## Table of surface energy, maximum atomic spin moment and density of states near the Fermi level for films that contain iron

For 13 films that contain iron, the table reports the surface energy, maximum atomic spin moment and density of states near the Fermi level as calculated with PBE in FLEUR MaX-R8.1.

<table>
<tr><th>crystal</th><th>crystal structure</th><th>film</th><th>surface energy (J/m²)</th><th>max. spin moment of an atom (μB)</th><th>DOS within 0.2 eV of the Fermi level (states/eV per atom)</th></tr>
<tr><td>FeCo(010)</td><td>P2_1/m</td><td>8.0 Å</td><td>2.34</td><td>2.810</td><td>0.9</td></tr>
<tr><td>FeRh2Sb(100)</td><td>I4/mmm</td><td>8.1 Å</td><td>1.45</td><td>3.121</td><td>0.8</td></tr>
<tr><td>FeNi(11-20)</td><td>R-3m</td><td>8.8 Å</td><td>2.23</td><td>2.986</td><td>1.0</td></tr>
<tr><td>Fe2Ni(001)</td><td>I4/mmm</td><td>5.6 Å</td><td>2.52</td><td>2.825</td><td>1.0</td></tr>
<tr><td>FeRu2Si(110)</td><td>Heusler</td><td>8.3 Å</td><td>2.19</td><td>2.973</td><td>0.9</td></tr>
<tr><td>FePd3(111)</td><td>Cu3Au type</td><td>4.5 Å</td><td>1.41</td><td>3.367</td><td>1.0</td></tr>
<tr><td>FeRh(110)</td><td>CsCl type</td><td>17.0 Å</td><td>1.92</td><td>3.260</td><td>0.9</td></tr>
<tr><td>Fe4Ni(001)</td><td>I4/mmm</td><td>14.2 Å</td><td>2.47</td><td>2.875</td><td>1.0</td></tr>
<tr><td>Fe3Pt(111)</td><td>Cu3Au type</td><td>8.6 Å</td><td>1.94</td><td>2.904</td><td>1.2</td></tr>
<tr><td>BeFeNi2(110)</td><td>P4/mmm</td><td>5.4 Å</td><td>2.38</td><td>3.034</td><td>0.7</td></tr>
<tr><td>Fe3Ni2(0001)</td><td>R-3m</td><td>8.2 Å</td><td>2.25</td><td>3.040</td><td>1.4</td></tr>
<tr><td>FeNi3(100)</td><td>I4/mmm</td><td>7.1 Å</td><td>2.32</td><td>3.021</td><td>1.2</td></tr>
<tr><td>Fe3Co2(0001)</td><td>R-3m</td><td>12.3 Å</td><td>2.61</td><td>2.628</td><td>0.8</td></tr>
</table>

The maximum atomic spin moment ranges from 2.628 μB for Fe3Co2(0001) to 3.367 μB for FePd3(111). The table shows a tendency for the maximum atomic spin moment to be smaller when the surface energy is higher. BeFeNi2(110) runs against this trend. Its surface energy is higher than that of Fe3Pt(111) (2.38 J/m² against 1.94 J/m²), yet its maximum atomic spin moment is larger (3.034 μB against 2.904 μB).